Distance to the site's neighbours and change in volume per atom for a set of point defects in crystals that contain aluminium

Here you will find 8 point defects in crystals that contain aluminium, each with its distance to the site's neighbours and change in volume per atom. None of these values are measured. They come from PET-OMat-S calculations run in UPET.

| crystal | crystal structure | defect | mean distance to neighbours (Å) | change in volume (%) |
|---|---|---|---|---|
| ZnAl2Se4 | I-4 | 10% Ge | 2.4759 | 0.04 |
| Al3AsP2 | P3m1 | Se-doped, cell of 24 atoms | 2.5387 | -0.18 |
| AlGaO3 | C2/m | 16.7% N | 2.0220 | 2.83 |
| TiNbAlC | P-3m1 | 12.5% Hf | 2.2166 | 1.15 |
| Al2Ga3InP6 | P3m1 | 11.1% Si | 2.3107 | -0.45 |
| AlGa3Sb3As | P3m1 | 16.7% Se | 2.5949 | -1.79 |
| NbAlO4 | C2/m | Se-doped, cell of 48 atoms | 2.3059 | 3.12 |
| Al5Ga3N8 | Pm | Sn-doped, cell of 32 atoms | 2.0769 | 2.32 |

Across the table, a larger distance to the site's neighbours tends to go with a smaller change in volume per atom. Se-doped NbAlO4 and Sn-doped Al5Ga3N8 go against this tendency. Se-doped NbAlO4 has the larger distance to the site's neighbours of the two (2.3059 Å against 2.0769 Å), yet its change in volume per atom (3.12 %) is larger than that of Sn-doped Al5Ga3N8 (2.32 %). Compare Al2Ga3InP6 with 11.1% Si and Se-doped NbAlO4. Their distances to the site's neighbours, 2.3107 Å and 2.3059 Å, are close, while their changes in volume per atom are not: -0.45 % for Al2Ga3InP6 with 11.1% Si, 3.12 % for Se-doped NbAlO4.